Computed effective electron mass and minimum direct gap for a set of crystals that contain tantalum

The table lists the effective electron mass and minimum direct gap of 7 crystals that contain tantalum, calculated with optB88-vdW in SIESTA 5.4.2. Relaxation of the structures was done first, with PBEsol. The mean atomic mass column follows directly from each formula.

```
crystal    structure  electron mass (mₑ)  mean atomic mass (u)  minimum direct gap (eV)
Ta3SbO10        Pmm2               0.613                  58.9                      1.7
CsLiTa2O6      Fm-3m               0.398                  59.8                      2.0
Ba2ScTaO6       Pmm2               0.479                  59.7                      1.3
Li2TaNbO6        R-3               0.601                  38.4                      3.0
KLa2TaO6      P2_1/c               1.051                  59.4                      4.2
LiTa2AgO6         R3               0.857                  57.3                      2.2
ScTaPb2O6       Pmm2               0.330                  73.6                      2.8
```

Crystals with a higher mean atomic mass mostly have a smaller effective electron mass. KLa2TaO6 and Li2TaNbO6 do not fit. The mean atomic mass is higher for KLa2TaO6 (59.4 u against 38.4 u), while the effective electron mass of KLa2TaO6 is larger (1.051 mₑ against 0.601 mₑ).

The largest effective electron mass in the table belongs to KLa2TaO6 (1.051 mₑ), the smallest to ScTaPb2O6 (0.330 mₑ). Compare Ba2ScTaO6 and KLa2TaO6: mean atomic mass 59.7 u and 59.4 u, effective electron mass 0.479 mₑ and 1.051 mₑ. Similar in one, clearly apart in the other.

Whether each of these crystals can be made is not shown by such calculations. Some of them exist only on paper.